### Crystals of space group I4mm: c-axis phonon-limited resistivity at 300 K and lattice parameter a

The following table gathers the c-axis phonon-limited resistivity at 300 K and lattice parameter a of 14 crystals of space group I4mm. All values come from calculations with r2SCAN, carried out in the unnamed plane-wave code.

```
crystal,c-axis phonon-limited resistivity at 300 K (μΩ cm),a (Å)
TaNbMo,17,3.231
TaWMo,5,3.194
BaCuGe3,76,4.553
BaCuSn3,78,4.945
NbWMo,5,3.196
SnAs,73,3.970
SrMg2AlIn,17,4.641
SrGa3Pt,23,4.389
BaGa3Pt,38,4.522
SnSb,76,4.233
BaAl3Cu,32,4.406
SnP,47,3.835
VSiGe,15,3.191
WSiGe,11,3.268
```

Along SnP 47 μΩ cm, SnAs 73 μΩ cm, SnSb 76 μΩ cm, where only one element changes and it descends its group, the c-axis phonon-limited resistivity at 300 K increases at every step. The table suggests that the lattice parameter a generally follows the c-axis phonon-limited resistivity at 300 K: crystals whose c-axis phonon-limited resistivity at 300 K is higher mostly have a lattice parameter a that is larger too. Looking closely, SnAs and SrMg2AlIn do not fit the pattern. The c-axis phonon-limited resistivity at 300 K is 73 μΩ cm for SnAs and 17 μΩ cm for SrMg2AlIn, while the lattice parameter a is 3.970 Å for SnAs and 4.641 Å for SrMg2AlIn, so the lattice parameter a of SnAs is smaller. The 4 crystals that contain tin have a mean c-axis phonon-limited resistivity at 300 K of 68 μΩ cm, while the remaining ones average 24 μΩ cm.